## Calculated density, mean nearest-neighbour distance and band gap of crystals that contain sodium

In the table that follows, 8 crystals that contain sodium are listed together with their density, mean nearest-neighbour distance and band gap. These values were not measured but calculated, with optB88-vdW in SIESTA.

```
crystal,structure,density (g/cm³),mean nearest-neighbour distance (Å),band gap (eV)
Na2Li,I4/mcm,0.933,3.2486,0.00
RbNa,CsCl type,1.622,4.1627,0.00
Na2Zn,I4/mcm,2.446,2.9497,0.00
KNa3F4,Pm-3m,2.587,2.4536,5.58
NaLiCrO4,Cmcm,2.728,1.8107,2.53
Na2CuCl3,P-3m1,2.937,2.7041,1.96
NaSb,P2_1/c,4.001,3.0818,0.34
Na2AuAs,Cmcm,5.791,2.7648,0.52
```

The band gap and the mean nearest-neighbour distance largely ran against each other: a larger band gap usually came with a smaller mean nearest-neighbour distance. One exception was KNa3F4: its band gap was larger than that of NaLiCrO4 (5.58 eV against 2.53 eV), yet its mean nearest-neighbour distance, 2.4536 Å, was larger than the 1.8107 Å of NaLiCrO4. The values of the mean nearest-neighbour distance spanned the range between NaLiCrO4, with 1.8107 Å, and RbNa, with 4.1627 Å.